The following table collects band gaps for 8 crystals of space group Fm-3m that contain platinum. These are calculated values, obtained with WC using FLEUR MaX-R8.1. Before these calculations, the structures had been relaxed with another method, PBEsol. We should keep in mind that the mean atomic mass is taken from the formula. It is not a calculated result.

\begin{tabular}{lrr}
\hline
crystal & band gap (eV) & mean atomic mass (u) \\
\hline
MnCo6Pt & 0.00 & 75.5 \\
AgPt7 & 0.00 & 184.2 \\
MnNi6Pt & 0.00 & 75.3 \\
CuPt7 & 0.00 & 178.6 \\
Na2PtCl6 & 1.56 & 50.4 \\
K2PtCl6 & 1.71 & 54.0 \\
Rb2PtCl6 & 1.82 & 64.3 \\
Cs2PtCl6 & 1.98 & 74.8 \\
\hline
\end{tabular}

A clear trend appears in Na2PtCl6 1.56 eV, K2PtCl6 1.71 eV, Rb2PtCl6 1.82 eV, Cs2PtCl6 1.98 eV, where only one element changes down a group: the band gap increases from each crystal to the next. There is a tendency in the table for the band gap to be smaller where the mean atomic mass is higher.

An exception is Cs2PtCl6. Its mean atomic mass (74.8 u) is higher than that of Na2PtCl6 (50.4 u), while its band gap (1.98 eV) is larger than that of Na2PtCl6 (1.56 eV). Although MnNi6Pt and Cs2PtCl6 differ little in mean atomic mass (75.3 u against 74.8 u), their band gaps are clearly apart: 0.00 eV against 1.98 eV. The mean band gap is 1.77 eV for the 4 crystals that contain chlorine, and 0.00 eV for those that do not. It is worth remembering that WC usually gives band gaps smaller than those found by measurement.